## Data memo: ionisation energy, surface energy and electron affinity of films that contain tin

For each of 11 films that contain tin, the ionisation energy, surface energy and electron affinity were calculated with PBE using GPAW and are given in the table below.

\begin{tabular}{lrrrrr}
\hline
crystal & crystal structure & film & ionisation energy (eV) & surface energy (J/m²) & electron affinity (eV) \\
\hline
MgSn2O3(010) & P2\_1/m & 6.0 Å & 4.612 & 0.5 & 3.1 \\
SnPb4Te4Se(100) & Imm2 & 4.6 Å & 4.540 & 0.1 & 3.6 \\
ScTaPd2Sn2(11-20) & R3m & 4.5 Å & 4.144 & 1.4 & 3.9 \\
SnPbTe3(11-20) & R3m & 8.7 Å & 4.286 & 0.2 & 4.2 \\
BaAg2SnSe4(001) & I222 & 12.9 Å & 4.822 & 0.2 & 4.2 \\
CdSnTe2(11-20) & R-3m & 8.9 Å & 4.599 & 0.2 & 4.2 \\
MgSnTeC(11-20) & R3m & 7.8 Å & 4.549 & 0.4 & 4.3 \\
Cu2SnS3(010) & Cc & 5.8 Å & 4.944 & 0.4 & 4.8 \\
ZnSnN2(11-20) & R3m & 8.5 Å & 5.128 & 1.2 & 5.0 \\
TiSnO4(110) & I4\_1md & 4.7 Å & 7.952 & 0.8 & 5.6 \\
ZnSnO3(001) & C2/m & 15.3 Å & 7.706 & 0.8 & 6.1 \\
\hline
\end{tabular}

- The ionisation energy and the electron affinity tend to rise together. Where the ionisation energy is higher, the electron affinity is mostly larger.
- MgSn2O3(010) departs from the tendency relative to SnPbTe3(11-20): a higher ionisation energy (4.612 eV against 4.286 eV) with a smaller electron affinity (3.1 eV against 4.2 eV).
- Averaged over the 3 crystals that contain oxygen, the ionisation energy is 6.757 eV. Over the remaining crystals it is 4.627 eV.
- Of all entries, TiSnO4(110) has the highest ionisation energy (7.952 eV). The lowest belongs to ScTaPd2Sn2(11-20) (4.144 eV).